### Mean nearest-neighbour distance and elastic constant C13 of crystals of space group P-4m2 that contain antimony

Ran 6 crystals of space group P-4m2 that contain antimony in UPET with PET-MAD-S 1.6+D3(BJ). The table lists the resulting mean nearest-neighbour distance and elastic constant C13.

\begin{tabular}{lrr}
\hline
crystal & mean nearest-neighbour distance (Å) & C13 (GPa) \\
\hline
Al2SbAs & 2.53 & 44.84 \\
In4SbAsP2 & 2.60 & 47.44 \\
In2SbP & 2.64 & 43.66 \\
GaInSb2 & 2.70 & 36.00 \\
InAlSb2 & 2.71 & 37.97 \\
GaIn5Sb6 & 2.78 & 35.95 \\
\hline
\end{tabular}

Most crystals here follow one pattern. The higher the elastic constant C13, the smaller the mean nearest-neighbour distance. A few break it. In4SbAsP2 and Al2SbAs go against this. Elastic constant C13: 47.44 GPa for In4SbAsP2, 44.84 GPa for Al2SbAs. Mean nearest-neighbour distance: 2.60 Å for In4SbAsP2, 2.53 Å for Al2SbAs. So In4SbAsP2 has the higher elastic constant C13 but the larger mean nearest-neighbour distance. The elastic constant C13 of In4SbAsP2 is the highest here, 47.44 GPa. That of GaIn5Sb6 is the lowest, 35.95 GPa.